**Calculated mean nearest-neighbour distance, minimum direct gap and energy above the bulk of sheets that contain tungsten**

The following table holds results for 12 sheets that contain tungsten, namely their mean nearest-neighbour distance, minimum direct gap and energy above the bulk. These were computed with r2SCAN+D3(BJ) in the unnamed plane-wave code.

| crystal | form | mean nearest-neighbour distance (Å) | minimum direct gap (eV) | energy above the bulk (J/m²) |
|---|---|---|---|---|
| HfW2O8 | single layer | 1.7889 | 4.458 | 0.539 |
| WMoO4 | single layer | 2.0185 | 1.966 | 0.424 |
| Cu2WS4 | single layer | 2.2527 | 2.139 | 0.328 |
| Cu2WP2Cl2 | single layer | 2.2658 | 0.936 | 0.364 |
| WMo2S6 | single layer | 2.4013 | 1.717 | 0.448 |
| WS2 | single layer | 2.4060 | 1.968 | 0.451 |
| W2MoSeS5 | single layer | 2.4145 | 1.844 | 0.447 |
| W2TeS3 | single layer | 2.4538 | 1.732 | 0.469 |
| W2Mo3Se7S3 | single layer | 2.4665 | 1.656 | 0.444 |
| WMoSe3S | 2 layers | 2.4668 | 1.321 | 0.477 |
| WTeSe | 3 layers | 2.6002 | 0.277 | 0.526 |
| WMoTe4 | 4 layers | 2.7189 | 0.986 | 0.441 |

In this table, a larger minimum direct gap mostly goes along with a smaller mean nearest-neighbour distance. One exception is W2TeS3 compared with Cu2WP2Cl2: its minimum direct gap is larger, 1.732 eV against 0.936 eV, but its mean nearest-neighbour distance of 2.4538 Å is larger than the 2.2658 Å of Cu2WP2Cl2. The comparison of W2MoSeS5 with WMo2S6 gives a further exception. Although W2MoSeS5 reaches a larger minimum direct gap of 1.844 eV, compared with 1.717 eV for WMo2S6, its mean nearest-neighbour distance (2.4145 Å) is larger than that of WMo2S6 (2.4013 Å). If only the 3 crystals that contain tellurium are considered, the mean minimum direct gap is 0.998 eV. The remaining crystals give a mean of 2.001 eV. The largest minimum direct gap in the table belongs to HfW2O8 (4.458 eV), and the smallest to WTeSe (0.277 eV).